Below you'll find the Debye temperature, shear modulus and longitudinal speed of sound of 15 crystals that contain sulfur. Everything was calculated in UPET at the PET-MAD-S 1.6 level. The mean atomic mass follows directly from the chemical formula, so no calculation was needed for it.

```
crystal        structure  elastic Debye temperature (K)  shear modulus (GPa)  mean atomic mass (u)  longitudinal speed of sound (km/s)
CdZnS2             P-4m2                         267.59                 22.8                  60.5                               4.647
NaYS2               R-3m                         378.60                 34.1                  44.0                               5.425
MoTeS              F-43m                         163.79                 11.9                  85.2                               3.273
CaMg2CdS4             Cm                         258.34                 13.8                  41.2                               5.145
WS3               P6/mmm                         336.57                 39.7                  70.0                               5.654
Ag2HgSnTe2S2        Fmm2                         155.13                 12.3                 106.8                               3.180
Cd2HgS3             P3m1                         176.18                 13.4                  86.9                               3.682
AlInS3               R3c                         397.11                 41.9                  47.6                               5.971
InS            rock salt                         250.80                 24.4                  73.4                               3.982
Ga4Te2Se3S            Cm                         219.11                 19.4                  80.3                               3.354
Pb3Se2S             Immm                         188.72                 23.7                 135.3                               3.228
MgHg4S5              I-4                         164.46                 13.3                  98.7                               3.351
MgCu3Se2S2          P3m1                         242.65                 17.4                  54.6                               4.609
Sn2Pb4TeSe2S3         Cm                         174.62                 18.1                 120.7                               2.922
CdPbSeS             P3m1                         199.88                 21.9                 107.7                               3.525
```

There's a general trend here: the higher the longitudinal speed of sound, the higher the Debye temperature, more or less. It doesn't hold for MoTeS compared with Sn2Pb4TeSe2S3. Its longitudinal speed of sound is higher (3.273 km/s against 2.922 km/s), yet its Debye temperature, at 163.79 K, is lower than that of Sn2Pb4TeSe2S3, at 174.62 K. The 4 crystals that contain tellurium have a mean longitudinal speed of sound of 3.182 km/s, the rest 4.474 km/s. The highest longitudinal speed of sound in the table belongs to AlInS3, at 5.971 km/s, and the lowest to Sn2Pb4TeSe2S3, at 2.922 km/s.